For 9 crystals that contain titanium, the densities of states near the Fermi level were calculated with PBEsol+SOC using VASP, and the results are collected in the following table. The geometries were taken from an earlier relaxation with r2SCAN. Of the quantities in the table, the mean atomic mass is the one that follows from the formula rather than from a calculation.

| crystal | structure | DOS within 0.2 eV of the Fermi level (states/eV per atom) | mean atomic mass (u) |
|---|---|---|---|
| KBaTi2O6 | Fm-3m | 0.5 | 36.8 |
| HfTi3N4 | Pmmm | 0.4 | 47.3 |
| Ti3Si | Pmmn | 0.8 | 42.9 |
| TiAl3 | Cu3Au type | 0.6 | 32.2 |
| TiTaNbRu3 | P4mm | 0.8 | 104.2 |
| ZrHfTi2N2 | Amm2 | 0.5 | 65.6 |
| TiBiO3 | R-3c | 0.5 | 61.0 |
| Ti3Al | Pmmn | 1.0 | 42.6 |
| Ti3Sn | Pmmn | 1.1 | 65.6 |

The density of states near the Fermi level ranges from 0.4 states/eV per atom for HfTi3N4 to 1.1 states/eV per atom for Ti3Sn. Comparing the density of states near the Fermi level with the mean atomic mass across the table reveals no clear trend.